For 8 crystals of space group P2_1, the band gaps below were calculated with PBEsol in SIESTA 5.4.2. Structures: relaxed with r2SCAN before the calculations reported here. The formula alone fixes the mean atomic mass, so it is not a result of the calculations. As a rule, PBEsol band gaps are smaller than measured band gaps.

```
crystal   band gap (eV)  mean atomic mass (u)
SiP2C              0.00                    26
Al2CoNi            0.00                    43
TaAlO4             2.90                    45
ScTaO4             3.10                    48
Co4Si3Ge           0.00                    49
SiGe               0.44                    50
NiPdSi2            0.00                    55
HfNbNO3            2.45                    56
```

Here the mean atomic mass does not follow the band gap in any clear pattern.